# Crystals that contain ruthenium: basal-plane product of resistivity and mean free path, basal-plane Drude plasma energy and density

This table covers basal-plane product of resistivity and mean free path, basal-plane Drude plasma energy and density for 12 crystals that contain ruthenium. The numbers come from calculations. They were run in VASP with PBEsol.

```
crystal   structure  basal-plane product of resistivity and mean free path (×10⁻¹⁶ Ω m²)  basal-plane Drude plasma energy (eV)  density (g/cm³)
TiNbRu2      P4/mmm                                                                9.136                                 5.177            9.661
NiIr2Ru        P3m1                                                                5.293                                 6.870           17.194
PtRu          P-6m2                                                                4.523                                 7.678           17.301
AlCoNiRu      I-4m2                                                                7.197                                 4.627            8.548
NbRuN        P4/nmm                                                                8.268                                 5.172            9.280
Cu2Ru     CdI2 type                                                                5.331                                 7.399           10.326
CoRu2      P6_3/mmc                                                                5.304                                 7.060           11.653
CoNiRu2       P-6m2                                                                5.070                                 7.059           11.118
Al3Rh2Ru     P4/mmm                                                               14.108                                 5.021            8.172
RuOs        WC type                                                                5.769                                 8.139           17.764
Al4CuRu        I422                                                                7.978                                 6.378            5.009
TaNbRu2      P4/mmm                                                                7.777                                 5.865           12.691
```

A higher basal-plane Drude plasma energy mostly goes with a higher density. The link is not strict. Not every pair fits. Cu2Ru has the higher basal-plane Drude plasma energy, 7.399 eV compared with 6.870 eV for NiIr2Ru. Its density, 10.326 g/cm³, is lower than the 17.194 g/cm³ of NiIr2Ru. A further exception follows. For Al4CuRu, the basal-plane Drude plasma energy is 6.378 eV. For NbRuN, it is 5.172 eV. So Al4CuRu has the higher basal-plane Drude plasma energy. But the density of Al4CuRu is lower, at 5.009 g/cm³ against 9.280 g/cm³ for NbRuN. The top value of the density belongs to RuOs: 17.764 g/cm³. The bottom value belongs to Al4CuRu: 5.009 g/cm³.